Band gap, elastic constant C12 and estimated Vickers hardness for a set of crystals of space group P-43m that contain arsenic

We calculated the band gap, elastic constant C12 and estimated Vickers hardness of 6 crystals of space group P-43m that contain arsenic. The method was LDA, and the program was CP2K 2026.2.

<table>
<tr><th>crystal</th><th>band gap (eV)</th><th>C12 (GPa)</th><th>estimated Vickers hardness (GPa)</th></tr>
<tr><td>Al4SbAs3</td><td>0.775</td><td>51</td><td>6.0</td></tr>
<tr><td>In4As3P</td><td>0.000</td><td>50</td><td>4.4</td></tr>
<tr><td>GaIn3As4</td><td>0.000</td><td>49</td><td>4.5</td></tr>
<tr><td>In4SbAs3</td><td>0.000</td><td>44</td><td>3.9</td></tr>
<tr><td>GaAl3As4</td><td>1.100</td><td>54</td><td>6.6</td></tr>
<tr><td>Al4As3P</td><td>1.380</td><td>58</td><td>6.7</td></tr>
</table>

The band gap averages 0.000 eV over the 3 crystals that contain indium. Over the other crystals it averages 1.085 eV. The elastic constant C12 and the band gap tend to rise together. A higher elastic constant C12 usually comes with a larger band gap.